Computed minimum direct gaps across crystals that contain selenium

Calculations with GPAW at the HSE06@PBE level have now been completed for 12 crystals that contain selenium, and the table gives their minimum direct gaps. Relaxation of the structures had been done with PBEsol before this step. The mean atomic mass is not a calculated result but follows from the formula.

| crystal | mean atomic mass (u) | minimum direct gap (eV) |
|---|---|---|
| Cd3Te2Se (P6_3mc) | 111.9 | 1.1 |
| Zn2HgSe3 (Imm2) | 94.7 | 1.3 |
| SnSe2 (Fd-3m) | 92.2 | 1.1 |
| Zn3Te2Se (I-4m2) | 88.4 | 2.0 |
| Al3InHg2Se8 (C2) | 87.8 | 2.1 |
| Sn2SeS (Pmn2_1) | 87.1 | 1.1 |
| K4SrSe2I2 (P4/mmm) | 72.9 | 2.7 |
| GaAgSeS (Cc) | 72.2 | 1.6 |
| Zn5CdSe3S3 (Cm) | 64.4 | 2.5 |
| NaGaSe2 (I4/mcm) | 62.7 | 2.6 |
| Na5InSe2S2 (P2_1) | 45.2 | 2.6 |
| RbNaSeO4 (P-3m1) | 35.9 | 5.6 |

Crystals with a higher mean atomic mass mostly have a smaller minimum direct gap, though not in every case. The trend does not hold for Zn2HgSe3 and Sn2SeS. Although Zn2HgSe3 has the higher mean atomic mass (94.7 u against 87.1 u), its minimum direct gap is larger: 1.3 eV against 1.1 eV.

Calculations of this kind do not show whether all of these crystals can be made, and some exist only on paper.